Calculations with rev-vdW-DF2, carried out in VASP, provide the band gap and lattice parameter a of the 6 crystals of space group P312 listed below.

\begin{tabular}{lrr}
\hline
crystal & band gap (eV) & a (Å) \\
\hline
TaNbAl10 & 0.00 & 5.002 \\
FeCl3 & 0.20 & 6.035 \\
GePbBr6 & 0.76 & 7.065 \\
SnPbBr6 & 1.15 & 7.149 \\
TiPbBr6 & 1.39 & 7.017 \\
ZrPbBr6 & 2.55 & 7.145 \\
\hline
\end{tabular}

The largest lattice parameter a in the table belongs to SnPbBr6 (7.149 Å). The smallest belongs to TaNbAl10 (5.002 Å). In general, crystals with a larger lattice parameter a also have a larger band gap, although the relation is not strict. One exception is GePbBr6, compared with TiPbBr6. Although the lattice parameter a of GePbBr6 is larger (7.065 Å against 7.017 Å), its band gap (0.76 eV) is smaller than that of TiPbBr6 (1.39 eV).